# Density, Young's modulus and bulk modulus of crystals of space group I4mm

The table below has 12 crystals of space group I4mm in it. The columns are density, Young's modulus and bulk modulus. None of it is measured. It all comes from MACE-MPA-0 runs in MACE 0.3.16.

| crystal | density (g/cm³) | Young's modulus (GPa) | bulk modulus (GPa) |
|---|---|---|---|
| Ta2VWSi6Ge2 | 8.79 | 291 | 177 |
| ZrNbVN3 | 7.02 | 260 | 275 |
| Al6Ni2PtRh2Ir | 9.14 | 195 | 196 |
| MnFeNi | 8.23 | 184 | 112 |
| MnFePt | 12.25 | 178 | 126 |
| LaCo2SiGe | 7.14 | 167 | 110 |
| MnFePd | 8.73 | 136 | 111 |
| CoPdPt2Si2Ge2 | 10.83 | 135 | 164 |
| Mg2ZnHgO4 | 6.63 | 122 | 122 |
| Ba3RhSbO7 | 6.56 | 118 | 97 |
| LuVHg | 11.22 | 74 | 54 |
| Ba2Pd4SbAsP2 | 7.00 | 58 | 47 |

Now compare the Young's modulus with the bulk modulus. A higher Young's modulus mostly comes with a higher bulk modulus. Here's an exception. The Young's modulus of MnFeNi, 184 GPa, is higher than the 135 GPa of CoPdPt2Si2Ge2. Even so, the bulk modulus of MnFeNi is lower: 112 GPa, where CoPdPt2Si2Ge2 has 164 GPa. Mean Young's modulus: 110 GPa for the 3 crystals that contain palladium, 177 GPa for the others. The Young's modulus runs from 58 GPa for Ba2Pd4SbAsP2 up to 291 GPa for Ta2VWSi6Ge2.